For 14 point defects in crystals that contain yttrium we tabulate the outward shift of the neighbours and defect formation energy. These are computed results, obtained with PBEsol using the unnamed plane-wave code.

| crystal | crystal structure | defect | mean outward shift of neighbours (Å) | defect formation energy (eV) |
|---|---|---|---|---|
| YPtSb | half-Heusler | Pt vacancy, cell of 23 atoms | -0.066 | 1.644 |
| Y3Sc4InN8 | Pmmm | Y vacancy (site 2 of 3), cell of 31 atoms | 0.113 | 9.305 |
| BaY2O4 | spinel | O vacancy, cell of 27 atoms | 0.086 | 6.291 |
| YCu2 | Imma | Y vacancy, cell of 23 atoms | -0.030 | 3.155 |
| YCo2Ge2 | I4/mmm | Co-on-Ge antisite, cell of 25 atoms | -0.090 | 1.919 |
| YGaO3 | R32 | O vacancy (next to 2 Ga and 2 Y), cell of 39 atoms | -0.100 | 5.543 |
| YAlIn2O6 | R3 | O vacancy (site 2 of 2), cell of 39 atoms | 0.021 | 4.526 |
| YScAlGaN4 | Pm | N vacancy (next to 2 Ga, 1 Sc and 1 Y), cell of 31 atoms | -0.006 | 2.932 |
| YScGaN3 | P3m1 | N vacancy (next to 3 Sc and 3 Y), cell of 23 atoms | 0.053 | 4.119 |
| YZrHf2 | Pmm2 | Hf vacancy (next to 6 Hf, 2 Y and 4 Zr), cell of 31 atoms | 0.009 | 2.710 |
| LaLuY2O6 | Pm | Y vacancy (4-fold site), cell of 29 atoms | 0.392 | 12.053 |
| YRh3C | Pm-3m | Y vacancy, cell of 39 atoms | -0.013 | 4.846 |
| Y2Hf2O7 | C2/m | O vacancy (4-fold site), cell of 32 atoms | 0.019 | 6.555 |
| CeYAg2Se4 | C2/m | Se vacancy (next to 3 Ag, 1 Ce and 2 Y), cell of 31 atoms | -0.537 | 1.952 |

There is a tendency, rather than a strict rule, for a larger outward shift of the neighbours to accompany a higher defect formation energy. One case running against this is the Hf vacancy in YZrHf2, whose outward shift of the neighbours (0.009 Å) exceeds that of the O vacancy in YGaO3 (-0.100 Å) while its defect formation energy (2.710 eV) is lower than that of the O vacancy in YGaO3 (5.543 eV). Here the defects carry no charge, and the energies assume that atoms are exchanged with the pure elements.